## Volume per atom and formation energy across crystals of space group C2 that contain lead

Calculated volume per atom and formation energy for 7 crystals of space group C2 that contain lead follow. Method: PBE, program: VASP. Atomic masses were taken from the formulas. They are not calculation output.

```json
[
  {"crystal": "SiGe2PbO8", "volume per atom (Å³)": 16.35, "formation energy (eV/atom)": -1.6463, "mean atomic mass (u)": 42},
  {"crystal": "In2Au3Pb", "volume per atom (Å³)": 23.89, "formation energy (eV/atom)": -0.0609, "mean atomic mass (u)": 171},
  {"crystal": "ScTaGe2Pb2", "volume per atom (Å³)": 21.15, "formation energy (eV/atom)": 0.0250, "mean atomic mass (u)": 131},
  {"crystal": "Si4Ge6SnPb", "volume per atom (Å³)": 24.86, "formation energy (eV/atom)": 0.1266, "mean atomic mass (u)": 73},
  {"crystal": "Si3Pb2C5", "volume per atom (Å³)": 13.21, "formation energy (eV/atom)": 0.4858, "mean atomic mass (u)": 56},
  {"crystal": "Ge3Pb2C5", "volume per atom (Å³)": 14.54, "formation energy (eV/atom)": 0.8467, "mean atomic mass (u)": 69},
  {"crystal": "Sn3Pb2C5", "volume per atom (Å³)": 17.45, "formation energy (eV/atom)": 1.0210, "mean atomic mass (u)": 83}
]
```

Volume per atom ranges from 13.21 Å³ for Si3Pb2C5 to 24.86 Å³ for Si4Ge6SnPb. Crystals with a larger volume per atom mostly have a higher mean atomic mass as well. Si4Ge6SnPb and ScTaGe2Pb2 break the pattern. Volume per atom: 24.86 Å³ for Si4Ge6SnPb, 21.15 Å³ for ScTaGe2Pb2. Mean atomic mass: 73 u for Si4Ge6SnPb, 131 u for ScTaGe2Pb2, so the mean atomic mass of Si4Ge6SnPb is lower.